**Table of mean nearest-neighbour distance and band gap for crystals that contain zinc**

The following table holds the mean nearest-neighbour distance and band gap of 11 crystals that contain zinc. The values come from calculations in SIESTA 5.4.2 with PBEsol+D3(BJ).

```
crystal                mean nearest-neighbour distance (Å)  band gap (eV)
Zn2CdHgS4 (P3m1)                                    2.3813            0.8
ZnCdAsI (P3m1)                                      2.5730            0.4
ZnCu2GeSe4 (I-4)                                    2.3889            0.0
MgZnIn4S8 (F-43m)                                   2.4618            1.5
Zn4Te3Se (P-43m)                                    2.5305            1.2
Zn5SeS4 (I-4m2)                                     2.3289            2.1
LiZnAs (half-Heusler)                               2.5135            0.9
ZnCd4Se5 (I-4m2)                                    2.5763            0.8
Mg2ZnCdO4 (Cm)                                      1.9855            1.4
Zn2Al2O5 (P6_3/mmc)                                 1.9072            2.3
MgZnO2 (R3m)                                        1.9641            1.8
```

The mean nearest-neighbour distance and the band gap tend to move in opposite directions: where the mean nearest-neighbour distance is larger, the band gap is mostly smaller. Zn4Te3Se and ZnCu2GeSe4 depart from this tendency. The mean nearest-neighbour distance of Zn4Te3Se is larger (2.5305 Å against 2.3889 Å), but its band gap is larger (1.2 eV against 0.0 eV). MgZnIn4S8 and Zn2CdHgS4 form another exception. Of the two, MgZnIn4S8 has the larger mean nearest-neighbour distance, 2.4618 Å against 2.3813 Å, but its band gap of 1.5 eV is larger than the 0.8 eV of Zn2CdHgS4. The mean nearest-neighbour distance is largest for ZnCd4Se5, at 2.5763 Å, and smallest for Zn2Al2O5, at 1.9072 Å.

Measured band gaps are usually larger than those from PBEsol+D3(BJ). Some of these crystals exist only on paper. Calculations like these do not show which of them can be made.